## Calculated band gap and volume per atom for crystals of four elements

Below are calculated values of the band gap and volume per atom for 14 crystals of four elements. The method throughout was PBE+D3(BJ), run in Quantum ESPRESSO. Unlike the other columns, the mean atomic mass is not a computed quantity but follows from the formula.

```
crystal      structure  band gap (eV)  volume per atom (Å³)  mean atomic mass (u)
LiGaH4O4          P2/m          3.342                   7.6                 14.47
AlGa2B3N6         P3m1          0.000                  10.0                 23.57
Ba2CaSnH8         P4mm          0.000                  14.5                 36.79
MgZnCdS3          P3m1          1.776                  22.2                 49.71
Ba2SnPbH8         P4mm          0.195                  15.2                 50.72
LuAuH2F2           R3m          0.000                  14.5                 68.66
MgCdHgS3          P3m1          0.752                  24.4                 72.25
NaGaTeSe           R3m          0.000                  27.2                 74.82
ZnAg2PbS4        I-42m          0.000                  23.3                 77.07
Sn4Te2Se5S        P3m1          0.000                  26.2                 96.41
Ga4Tl4Se5S3       P3m1          0.000                  26.3                 99.22
InSbTe2S           R3m          0.000                  28.2                104.77
CdHgSeS            R3m          0.000                  27.3                106.01
BiSbTe2S          C2/m          0.000                  29.5                123.60
```

There is a general tendency in the table for a higher mean atomic mass to go with a larger volume per atom, although it does not hold for every pair. Compare LuAuH2F2 and MgZnCdS3. Although LuAuH2F2 has the higher mean atomic mass (68.66 u, with 49.71 u for MgZnCdS3), its volume per atom is smaller, at 14.5 Å³ against 22.2 Å³.

Sn4Te2Se5S and NaGaTeSe also break the pattern. Although Sn4Te2Se5S has a higher mean atomic mass than NaGaTeSe (96.41 u and 74.82 u respectively), its volume per atom is smaller: 26.2 Å³, compared with 27.2 Å³. Mean volume per atom: 12.9 Å³ for the 4 crystals that contain hydrogen, 24.5 Å³ for all the others.

Expect the PBE+D3(BJ) band gaps to fall short of measured values, as they usually do.